Calculated density, mean nearest-neighbour distance and formation energy of crystals of space group Pmmm

Calculations with PBEsol in GPAW supplied the density, mean nearest-neighbour distance and formation energy shown below for 11 crystals of space group Pmmm.

| crystal | density (g/cm³) | mean nearest-neighbour distance (Å) | formation energy (eV/atom) |
|---|---|---|---|
| BaSrZrSnO6 | 6.3 | 2.2229 | -2.8482 |
| HfSi3O8 | 5.9 | 1.8157 | -2.7220 |
| HfTi7Si8 | 5.3 | 2.6265 | -0.5936 |
| Ti6Nb2Si7Ge | 5.2 | 2.5910 | -0.5425 |
| ZrTi2TaSi4 | 6.5 | 2.5959 | -0.5110 |
| HfTiV2Si4 | 6.5 | 2.5244 | -0.4280 |
| AlCu2Au | 10.6 | 2.5901 | -0.1947 |
| Ge4TeSeS2 | 5.4 | 2.7471 | -0.1754 |
| Fe2Ni2Pt3Ir | 15.9 | 2.6123 | -0.1202 |
| TaNbMo2 | 11.9 | 2.7423 | -0.0940 |
| FePd2Pt | 13.6 | 2.6704 | -0.0786 |

No crystal in the table exceeds the formation energy of FePd2Pt, which is -0.0786 eV/atom, and none falls below that of BaSrZrSnO6, which is -2.8482 eV/atom. Crystals with a higher formation energy tend to have a larger mean nearest-neighbour distance as well, although the relation is not strict. Compared with HfTi7Si8, AlCu2Au has the higher formation energy (-0.1947 eV/atom against -0.5936 eV/atom) and yet the smaller mean nearest-neighbour distance (2.5901 Å against 2.6265 Å).